This table gives density of states near the Fermi level and mean nearest-neighbour distance for 11 crystals of the Cu3Au type. The values are not measured. They were calculated with LDA, using GPAW.

| crystal | DOS within 0.2 eV of the Fermi level (states/eV per atom) | mean nearest-neighbour distance (Å) |
|---|---|---|
| FePt3 | 1.26 | 2.703 |
| MnNi3 | 1.25 | 2.444 |
| Mn3Ge | 1.14 | 2.516 |
| AlFe3 | 0.99 | 2.507 |
| RuW3 | 0.95 | 2.762 |
| CrRh3 | 0.89 | 2.626 |
| BaIn3 | 0.59 | 3.423 |
| TiPd3 | 0.54 | 2.710 |
| LuAl3 | 0.31 | 2.904 |
| Pt3Sn | 0.30 | 2.811 |
| YAl3 | 0.30 | 2.960 |

BaIn3 has the largest mean nearest-neighbour distance, 3.423 Å. MnNi3 has the smallest, 2.444 Å. The table shows a tendency for the mean nearest-neighbour distance to decrease as the density of states near the Fermi level increases. Some crystals do not fit this tendency. The tendency does not hold for FePt3 and AlFe3. For FePt3, the density of states near the Fermi level is 1.26 states/eV per atom and the mean nearest-neighbour distance is 2.703 Å. For AlFe3, they are 0.99 states/eV per atom and 2.507 Å. So FePt3 has the higher density of states near the Fermi level but the larger mean nearest-neighbour distance. A further exception is BaIn3 compared with Pt3Sn. The density of states near the Fermi level of BaIn3 is higher (0.59 states/eV per atom versus 0.30 states/eV per atom), while its mean nearest-neighbour distance is larger (3.423 Å versus 2.811 Å).